# Table of change in volume per atom and distance to the site's neighbours for antimony-doped crystals that contain germanium

Listed below are 10 antimony-doped crystals that contain germanium together with their change in volume per atom and distance to the site's neighbours, as obtained from calculations with GFN1-xTB in tblite.

```
crystal     crystal structure                                                               defect  change in volume (%)  mean distance to neighbours (Å)
Si3Ge5Sn3C               P3m1                                           Sb-doped, cell of 36 atoms                 0.996                           2.6723
SiGe                       Cm  Sb-doped, −1% biaxial strain in the (10-10) plane, cell of 54 atoms                 0.410                           2.6176
Si2GeSn                 P-4m2                                           Sb-doped, cell of 32 atoms                -2.942                           2.7591
Ge11Sn5                  Pmm2                                           Sb-doped, cell of 32 atoms                 0.439                           2.6857
Si3Ge3Sn2                  Cm                                           Sb-doped, cell of 32 atoms                -0.390                           2.6537
Si3Ge2                   R-3m                                           Sb-doped, cell of 30 atoms                 0.706                           2.6669
Ge                   P6_3/mmc                                           Sb-doped, cell of 36 atoms                 0.772                           2.6803
Ge3Sn                    P3m1                                           Sb-doped, cell of 36 atoms                 0.906                           2.6775
SiGe6Sn                  P3m1                                           Sb-doped, cell of 32 atoms                 0.003                           2.6441
SiGe2Sn                   R3m                                           Sb-doped, cell of 28 atoms                 0.037                           2.6383
```

Comparing the columns for distance to the site's neighbours and change in volume per atom reveals no consistent trend. The crystals Sb-doped Si3Ge5Sn3C and Sb-doped Si2GeSn mark the two ends of the range in change in volume per atom, with 0.996 % and -2.942 %, respectively.